Formation energy and density of states near the Fermi level for a set of crystals of three elements

We used VASP with rev-vdW-DF2 to calculate the formation energy and density of states near the Fermi level of 9 crystals of three elements. The table shows the values. Unlike the other columns, the mean atomic mass comes from the formula, not from the calculations.

\begin{tabular}{lrrr}
\hline
crystal & formation energy (eV/atom) & mean atomic mass (u) & DOS within 0.2 eV of the Fermi level (states/eV per atom) \\
\hline
FeCuCl4 (C2/m) & -0.7751 & 43.5 & 0.6 \\
Ti2InN (P6\_3/mmc) & -1.1918 & 56.1 & 0.6 \\
LaNi2Si2 (I4/mmm) & -0.7913 & 62.5 & 0.8 \\
NbIN (P-6m2) & -0.2691 & 77.9 & 0.7 \\
PtWS4 (P-3m1) & -0.5199 & 84.5 & 0.2 \\
NbWSe4 (P-6m2) & -0.7004 & 98.8 & 0.5 \\
Sb4PI (P4mm) & 0.1070 & 107.5 & 0.5 \\
CrMoTe4 (P-6m2) & -0.1401 & 109.7 & 0.4 \\
AlPbTe3 (P-31m) & -0.1355 & 123.4 & 0.7 \\
\hline
\end{tabular}

The formation energy is highest for Sb4PI and lowest for Ti2InN. Where the mean atomic mass is higher, the formation energy is usually higher too. NbWSe4 and NbIN go against this tendency. The mean atomic mass of NbWSe4 is higher (98.8 u against 77.9 u), yet its formation energy is lower (-0.7004 eV/atom against -0.2691 eV/atom).